# Young's modulus, effective hole mass, elastic constant C11 and elastic constant C12 in a set of crystals that contain arsenic

This table collects calculated Young's modulus, effective hole mass, elastic constant C11 and elastic constant C12 for 6 crystals that contain arsenic, obtained with PBE+D3(BJ) in SIESTA.

```
crystal            Young's modulus (GPa)  hole mass (mₑ)  C11 (GPa)  C12 (GPa)
Al2AsP (R3m)                      109.59             0.3        145         50
Ga4SbAsP2 (P-42m)                 103.31             0.1        104         47
Al2SbAs (P3m1)                     83.80             0.2        109         42
RbLuAsI (R3m)                      45.06             0.8         59         19
KSr2AsCl2 (P-6m2)                  36.48             0.9         51         25
KSr2AsBr2 (P-6m2)                  36.29             1.0         46         23
```

The Young's modulus and the effective hole mass tend to move in opposite directions: a higher Young's modulus usually goes with a smaller effective hole mass. The tendency does not hold for Al2AsP and Ga4SbAsP2. Although the Young's modulus of Al2AsP is higher (109.59 GPa against 103.31 GPa), its effective hole mass is larger (0.3 mₑ against 0.1 mₑ). KSr2AsBr2 has the largest effective hole mass in the table, 1.0 mₑ, and Ga4SbAsP2 has the smallest, 0.1 mₑ.